## Maximum gap near the Fermi level and maximum atomic spin moment in point defects in crystals that contain oxygen

For 9 point defects in crystals that contain oxygen, the maximum gap near the Fermi level and maximum atomic spin moment were calculated with WC using SIESTA, and the results are collected in the following table. All structures had first been relaxed using PBE, and these calculations start from the relaxed geometries.

```
crystal    crystal structure                                                               defect  max. gap near the Fermi level (eV)  max. spin moment of an atom (μB)
YScB2O6                  R-3                                          Y vacancy, cell of 39 atoms                                4.08                              0.30
ZrO2                    Ccce  Nb-doped, +1.5% biaxial strain in the (110) plane, cell of 24 atoms                                3.12                              0.76
SiGeN2O                   Cm                                           Ga-doped, cell of 30 atoms                                3.07                              0.24
Hf3TiO8                 C222                           Hf vacancy (site 2 of 2), cell of 35 atoms                                2.39                              0.72
ZnGa2O4               spinel                                         Ga vacancy, cell of 27 atoms                                1.73                              0.43
La2CrAlO6                R-3                                  La-on-Al antisite, cell of 40 atoms                                1.40                              2.64
Ba2ScTaO6               Amm2                                            P-doped, cell of 30 atoms                                1.04                              0.67
Cs2O                    R-3m                                         Cs vacancy, cell of 35 atoms                                0.80                              0.17
CaMn2O4                 Fddd                                           Ge-doped, cell of 28 atoms                                0.46                              4.47
```

The values of maximum atomic spin moment span the interval between the Cs vacancy in Cs2O, at 0.17 μB, and Ge-doped CaMn2O4, at 4.47 μB. Knowing the maximum atomic spin moment of a crystal in this table does not allow a reliable guess at its maximum gap near the Fermi level.